Computed outward shift of the neighbours, defect formation energy, maximum gap near the Fermi level and maximum shift of a host atom for point defects in crystals that contain silicon

This brief covers 6 point defects in crystals that contain silicon. Their outward shift of the neighbours, defect formation energy, maximum gap near the Fermi level and maximum shift of a host atom, as listed in the table, were calculated with PBEsol in GPAW 26.7.0.

| crystal | crystal structure | defect | mean outward shift of neighbours (Å) | defect formation energy (eV) | max. gap near the Fermi level (eV) | max. shift of a host atom (Å) |
|---|---|---|---|---|---|---|
| Si5Ge3 | P3m1 | Ge-on-Si antisite (site 3 of 5), cell of 32 atoms | 0.034 | -0.10 | 0.201 | 0.04 |
| Si5Ge2 | Cm | Ge-on-Si antisite (site 9 of 10), cell of 28 atoms | 0.039 | -0.03 | 0.403 | 0.04 |
| SiGe5 | I-4m2 | Ge-on-Si antisite, cell of 30 atoms | 0.041 | 0.00 | 0.283 | 0.04 |
| Si7Ge | R3m | Si vacancy (site 4 of 7), cell of 31 atoms | 0.178 | 2.85 | 0.256 | 0.83 |
| Ge2SiN4 | Imma | Ge vacancy (4-fold site), cell of 27 atoms | 0.253 | 7.77 | 1.797 | 0.41 |
| Si4SnC5 | P3m1 | Si vacancy (site 2 of 4), cell of 39 atoms | 0.256 | 6.94 | 0.351 | 0.30 |

Of all entries, the defect formation energy is highest for the Ge vacancy in Ge2SiN4, at 7.77 eV, and lowest for the Ge-on-Si antisite in Si5Ge3, at -0.10 eV. As a rule, though not without exception, the crystals with a larger outward shift of the neighbours also show a higher defect formation energy. The tendency does not hold for the Si vacancy in Si4SnC5 compared with the Ge vacancy in Ge2SiN4. Although the outward shift of the neighbours of the Si vacancy in Si4SnC5 is larger, 0.256 Å as opposed to 0.253 Å, its defect formation energy of 6.94 eV is lower than the 7.77 eV of the Ge vacancy in Ge2SiN4. The defects considered are neutral. Their energies are given for exchange of atoms with the pure elements.